Table of electron affinity, band gap, ionisation energy and mean nearest-neighbour distance for films that contain tellurium

This memo covers 8 films that contain tellurium. For each one the table gives the electron affinity, band gap, ionisation energy and mean nearest-neighbour distance, calculated with PBEsol+D3 in SIESTA.

```
crystal          crystal structure                    film  electron affinity (eV)  band gap (eV)  ionisation energy (eV)  mean nearest-neighbour distance (Å)
Zn2TeSe(10-10)                   –  7 Å, Se at the surface                     3.6          2.150                   5.799                               2.4588
Zn3Te2Se(11-20)               P3m1                   4.3 Å                     2.9          2.674                   5.541                               2.5027
CdTe(110)              zinc blende                   9.2 Å                     3.7          1.619                   5.342                               2.7681
Hg5TeSe4(100)                I-4m2                   8.8 Å                     4.6          0.758                   5.332                               2.6308
ZnTe(10-10)                      –  7 Å, Te at the surface                     3.3          1.942                   5.236                               2.5812
HgCdTe2(100)                Pmn2_1                   9.2 Å                     3.7          1.531                   5.183                               2.7670
ZnHg2Te3(010)                 Imm2                   6.9 Å                     3.7          1.339                   4.994                               2.7054
HgTe(10-10)               wurtzite                  12.0 Å                     4.1          0.908                   4.972                               2.7715
```

Of all entries, HgTe(10-10) shows the largest mean nearest-neighbour distance (2.7715 Å), while Zn2TeSe(10-10) shows the smallest mean nearest-neighbour distance (2.4588 Å). In general, a larger mean nearest-neighbour distance goes with a lower ionisation energy in this set, with some exceptions. One exception is CdTe(110): its mean nearest-neighbour distance is larger than that of ZnTe(10-10) (2.7681 Å against 2.5812 Å), yet its ionisation energy is higher (5.342 eV against 5.236 eV).